Calculated surface energy, ionisation energy, minimum direct gap and mean nearest-neighbour distance (method PBE+D3(BJ), code CP2K) are tabulated for 11 films that contain oxygen.

```
crystal	crystal structure	film	surface energy (J/m²)	ionisation energy (eV)	minimum direct gap (eV)	mean nearest-neighbour distance (Å)
LiGaO2(110)	P4/mmm	6.4 Å	0.9	5.662	0.94	1.928
SnO2(10-10)	P3_121	7.6 Å	1.0	6.949	1.13	1.998
Bi2TeO2(101)	I4/mmm	3.8 Å	0.7	4.802	1.23	2.356
ZnO(10-10)	wurtzite	5.6 Å	1.1	5.900	1.35	1.899
In2O3(0001)	R-3c	7.3 Å	1.3	6.746	1.49	2.095
CeO2(111)	fluorite	6.3 Å	1.0	6.251	1.84	2.342
Zn3SO2(100)	Imm2	5.2 Å	0.9	5.958	1.97	1.984
In2Si2O7(110)	C2/m	10.3 Å	1.0	7.391	2.24	1.733
AlGaO3(10-11)	R-3	8.1 Å	2.1	7.197	2.63	1.815
MgO(001)	rock salt	4.2 Å	1.4	5.322	3.44	2.125
SiO2(0001)	P3_221	9.1 Å	2.4	8.586	4.01	1.596
```

Crystals with a larger mean nearest-neighbour distance tend to have a lower ionisation energy. SnO2(10-10) and ZnO(10-10) do not follow this: SnO2(10-10) has the larger mean nearest-neighbour distance (1.998 Å against 1.899 Å), but its ionisation energy is higher (6.949 eV against 5.900 eV).

In2O3(0001) and LiGaO2(110) also depart from the trend. The mean nearest-neighbour distance of In2O3(0001) is larger, 2.095 Å compared with 1.928 Å, but its ionisation energy of 6.746 eV is higher than the 5.662 eV of LiGaO2(110). Bi2TeO2(101) marks the upper end of the mean nearest-neighbour distance range with 2.356 Å, and SiO2(0001) the lower end with 1.596 Å.